Calculated values of the distance to the site's neighbours and change in volume per atom are reported for 10 point defects in crystals that contain selenium. The unnamed code was used throughout, with rVV10 as the method.

```
crystal      crystal structure                      defect  mean distance to neighbours (Å)  change in volume (%)
PdSeS                   P2_1/c  Sb-doped, cell of 24 atoms                           2.5935                 −1.68
TiSe2                CdI2 type                    11.1% Hf                           2.6709                  1.86
HfSe2                CdI2 type                      25% In                           2.7987                  0.93
InSe                       R3m  Au-doped, cell of 28 atoms                           2.6514                 −1.12
MoSe2                 P6_3/mmc                    5.56% Ca                           2.7730                  1.67
NbWTeSe3                  P3m1  Ta-doped, cell of 24 atoms                           2.6307                  0.77
Mo2TeSeS2                 P3m1  Bi-doped, cell of 36 atoms                           2.9078                  1.18
PdSe2                     Pa-3                    12.5% Bi                           2.7486                  3.48
SnSb2Te2Se2                R3m  Al-doped, cell of 28 atoms                           2.4514                 −0.60
Se                      P3_121                     3.7% Al                           2.5346                 −2.85
```

In most cases, the distance to the site's neighbours is larger where the change in volume per atom is larger. A deviation is observed for TiSe2 with 11.1% Hf compared with HfSe2 with 25% In. Its change in volume per atom is larger (1.86 % against 0.93 %), but its distance to the site's neighbours (2.6709 Å) is smaller than that of HfSe2 with 25% In (2.7987 Å).